Comparing density of states near the Fermi level, change in volume per atom, substitution energy and distance to the site's neighbours among silver-doped crystals

We begin with a table of 10 silver-doped crystals. It shows the density of states near the Fermi level, change in volume per atom, substitution energy and distance to the site's neighbours of each crystal, calculated in the unnamed plane-wave code with r2SCAN.

\begin{tabular}{lrrrrrr}
\hline
crystal & crystal structure & defect & DOS within 0.4 eV of the Fermi level (states/eV per atom) & change in volume (\%) & substitution energy (eV) & mean distance to neighbours (Å) \\
\hline
Li7Mg & P-6m2 & Ag-doped, cell of 48 atoms & 0.42 & -2.01 & -0.23 & 2.9488 \\
Ba2MgGa7 & P-4m2 & Ag-doped, cell of 40 atoms & 0.29 & -0.45 & 0.29 & 2.6641 \\
V3Pd & Pm-3n & Ag-doped, cell of 32 atoms & 1.27 & 0.47 & 1.74 & 2.7013 \\
Ti2PdPt9 & P4/mmm & Ag-doped, cell of 24 atoms & 0.65 & 0.61 & 1.01 & 2.8116 \\
AlPt & P2\_13 & Ag-doped, cell of 32 atoms & 0.12 & 0.65 & 1.78 & 2.6863 \\
TiReSi & P-62m & Ag-doped, cell of 27 atoms & 0.31 & 1.04 & 2.15 & 2.5038 \\
Sr2Cu3O5 & Cmmm & Ag-doped, cell of 40 atoms & 0.24 & 1.41 & 1.06 & 2.1480 \\
WSi2 & I4/mmm & Ag-doped, cell of 27 atoms & 0.28 & 1.81 & 3.16 & 2.6684 \\
CoCuSi4 & R-3m & Ag-doped, cell of 24 atoms & 0.26 & 3.31 & 1.69 & 2.5258 \\
NiB & Cmcm & Ag-doped, cell of 24 atoms & 0.32 & 4.12 & 3.28 & 2.2980 \\
\hline
\end{tabular}

Among these crystals, the change in volume per atom is largest for Ag-doped NiB and smallest for Ag-doped Li7Mg, with values of 4.12 % and −2.01 % respectively. The table suggests a connection between substitution energy and change in volume per atom. Crystals with a higher substitution energy usually show a larger change in volume per atom as well. Not every crystal fits this picture. For Ag-doped TiReSi the substitution energy is 2.15 eV, which is higher than the 1.69 eV of Ag-doped CoCuSi4, but for Ag-doped CoCuSi4 the change in volume per atom is 3.31 %, and that of Ag-doped TiReSi, 1.04 %, is smaller.